### Calculated minimum optical phonon frequency and net spin moment per atom for crystals that contain nickel

The values in the table were obtained from PBEsol calculations in the unnamed plane-wave code and cover the minimum optical phonon frequency and net spin moment per atom of 10 crystals that contain nickel.

| crystal | structure | min. optical phonon at Γ (cm⁻¹) | net moment per atom (μB) |
|---|---|---|---|
| InNi2SbO6 | R3 | 147.02 | 0.00 |
| NiCu2Pt | F-43m | 145.51 | 0.12 |
| TiNi4SnO8 | F-43m | 140.83 | 0.57 |
| InNi3 | Cu3Au type | 133.69 | 0.17 |
| Ni2Cu2N | P4/mmm | 127.08 | 0.06 |
| CaCoNiGe2 | I-4m2 | 124.90 | 0.15 |
| Co3Ni2Pt | I4_1/amd | 90.13 | 1.14 |
| MnAlNiAu | Pmmm | 64.48 | 0.84 |
| Fe4Co3Ni | Im-3m | -58.45 | 2.07 |
| Sr3NiO4 | Pm-3m | -300.71 | 0.25 |

On the whole, the minimum optical phonon frequency was lower where the net spin moment per atom was larger, although the tendency was not strict. TiNi4SnO8 did not follow this tendency. Its net spin moment per atom was larger than that of CaCoNiGe2 (0.57 μB against 0.15 μB), yet its minimum optical phonon frequency was higher, at 140.83 cm⁻¹ against 124.90 cm⁻¹. Likewise, Sr3NiO4 had a minimum optical phonon frequency of -300.71 cm⁻¹ while Co3Ni2Pt had one of 90.13 cm⁻¹, which was higher, even though Co3Ni2Pt had the larger net spin moment per atom (1.14 μB against 0.25 μB). A negative number in the phonon table denoted an imaginary frequency. We read each such case as a sign that the structure was unstable in this form.